This entry records Poisson's ratio, elastic constant C44 and formation energy of 11 crystals of space group R-3. The values were calculated with PBEsol, using VASP.

```
crystal    Poisson's ratio  C44 (GPa)  formation energy (eV/atom)
Li2TaAsO6           0.2256        140                      -2.186
SiSn3O8             0.2860         98                      -1.875
CaMgC2O6            0.2949         41                      -2.257
CaCdC2O6            0.3369         35                      -1.891
ZrCdO3              0.3609         34                      -2.528
CdSnO3              0.3578         31                      -1.522
MgGeS3              0.3096         29                      -0.689
AlInS3              0.3236         28                      -0.833
MgSiSe3             0.2964         27                      -0.640
MgTiSe3             0.3145         26                      -1.091
MgGeSe3             0.3444         18                      -0.516
```

In most pairs of crystals, the one with the higher formation energy had the lower elastic constant C44. The comparison of SiSn3O8 with ZrCdO3 ran the other way. With -1.875 eV/atom against -2.528 eV/atom, SiSn3O8 had the higher formation energy, yet its elastic constant C44 of 98 GPa was higher than the 34 GPa of ZrCdO3. SiSn3O8 and CaCdC2O6 had nearly the same formation energy (-1.875 eV/atom and -1.891 eV/atom) but clearly different elastic constant C44: 98 GPa against 35 GPa.